### Crystals of the WC type: basal-plane product of resistivity and mean free path, formation energy and density of states near the Fermi level

For 9 crystals of the WC type, we calculated the basal-plane product of resistivity and mean free path, formation energy and density of states near the Fermi level. The calculations used r2SCAN and were carried out in the unnamed plane-wave code.

```
crystal  basal-plane product of resistivity and mean free path (×10⁻¹⁶ Ω m²)  formation energy (eV/atom)  DOS within 0.2 eV of the Fermi level (states/eV per atom)
AgIr                                                                   6.237                       0.379                                                       1.05
CuRu                                                                   4.220                       0.336                                                       1.18
IrRu                                                                   5.096                      -0.029                                                       0.86
AgPt                                                                   7.299                      -0.066                                                       0.38
AgPd                                                                   8.164                      -0.070                                                       0.45
AlCu                                                                  14.445                      -0.141                                                       0.21
NbC                                                                    6.585                      -0.255                                                       0.78
TaAs                                                                  78.954                      -0.639                                                       0.14
TaP                                                                   62.261                      -1.021                                                       0.14
```

TaAs has the largest basal-plane product of resistivity and mean free path in the table. The smallest belongs to CuRu. As a rule, the density of states near the Fermi level is lower where the basal-plane product of resistivity and mean free path is larger. AgIr and IrRu break the pattern. The basal-plane product of resistivity and mean free path of AgIr, 6.237 ×10⁻¹⁶ Ω m², is larger than the 5.096 ×10⁻¹⁶ Ω m² of IrRu. Even so, its density of states near the Fermi level is higher: 1.05 states/eV per atom against 0.86 states/eV per atom.